Band gap and mean nearest-neighbour distance of crystals that contain scandium

The table lists the band gap and mean nearest-neighbour distance of 12 crystals that contain scandium, calculated with PBEsol in VASP.

```json
[
  {"crystal": "ScBSb2", "structure": "Amm2", "band gap (eV)": 0.00, "mean nearest-neighbour distance (Å)": 2.3959},
  {"crystal": "Sc2V2AlGaAs2", "structure": "Pm", "band gap (eV)": 0.00, "mean nearest-neighbour distance (Å)": 2.5599},
  {"crystal": "LiSc2NbO6", "structure": "Pm", "band gap (eV)": 3.70, "mean nearest-neighbour distance (Å)": 1.9501},
  {"crystal": "LaYSc2O6", "structure": "Pmn2_1", "band gap (eV)": 4.17, "mean nearest-neighbour distance (Å)": 2.1280},
  {"crystal": "Sc3GaO6", "structure": "R-3", "band gap (eV)": 4.24, "mean nearest-neighbour distance (Å)": 2.0262},
  {"crystal": "Li2ScBiS4", "structure": "C2/m", "band gap (eV)": 1.48, "mean nearest-neighbour distance (Å)": 2.6178},
  {"crystal": "Sc5AlGaN7", "structure": "Cm", "band gap (eV)": 0.32, "mean nearest-neighbour distance (Å)": 2.1583},
  {"crystal": "ScAlGa2P4", "structure": "I2_12_12_1", "band gap (eV)": 1.26, "mean nearest-neighbour distance (Å)": 2.3899},
  {"crystal": "Sc2V2CuPd", "structure": "P4/mmm", "band gap (eV)": 0.00, "mean nearest-neighbour distance (Å)": 2.7203},
  {"crystal": "Sc2CuAg", "structure": "P4mm", "band gap (eV)": 0.00, "mean nearest-neighbour distance (Å)": 2.7777},
  {"crystal": "LaYSc2O6", "structure": "P4/mmm", "band gap (eV)": 2.49, "mean nearest-neighbour distance (Å)": 2.1648},
  {"crystal": "ScNbSi4", "structure": "I4/mmm", "band gap (eV)": 0.00, "mean nearest-neighbour distance (Å)": 2.5881}
]
```

With 2.7777 Å, Sc2CuAg has the largest mean nearest-neighbour distance of all entries, whereas the mean nearest-neighbour distance of LiSc2NbO6, 1.9501 Å, is the smallest. Band gap and mean nearest-neighbour distance are negatively correlated in this set: crystals whose band gap is larger mostly have a smaller mean nearest-neighbour distance. This does not apply to every pair. Li2ScBiS4 has a larger band gap than ScBSb2 (1.48 eV and 0.00 eV) and nevertheless a larger mean nearest-neighbour distance (2.6178 Å and 2.3959 Å). Whether each of these crystals can actually be made is not established by such calculations. Some are known only on paper.